The table lists formation energy, Poisson's ratio and Debye temperature for 8 crystals that contain silicon, all calculated with SevenNet-0 in SevenNet 0.13.0.

```
crystal             formation energy (eV/atom)  Poisson's ratio  elastic Debye temperature (K)
FeCu2SiTe4 (Fmm2)                        -0.06           0.3992                            156
Co3PtSi8 (Cmmm)                          -0.47           0.4674                            183
NiPtSiGe (Pm)                            -0.51           0.3963                            250
CoNiPt2Si4 (Pm)                          -0.63           0.3872                            297
K2Si2Ge2O7 (P-3m1)                       -2.24           0.2634                            379
Ti3Co3SiGe2 (P-6)                        -0.72           0.3685                            380
LiCo2Si (Heusler)                        -0.41           0.3253                            501
SiGe2SnO8 (P2)                           -1.81           0.2884                            646
```

The Poisson's ratio broadly follows the formation energy: a higher formation energy usually comes with a higher Poisson's ratio. Compare LiCo2Si with NiPtSiGe: LiCo2Si has the higher formation energy (-0.41 eV/atom against -0.51 eV/atom) but the lower Poisson's ratio (0.3253 against 0.3963). Whether every crystal here can be made is not something these calculations show. Some are purely on paper.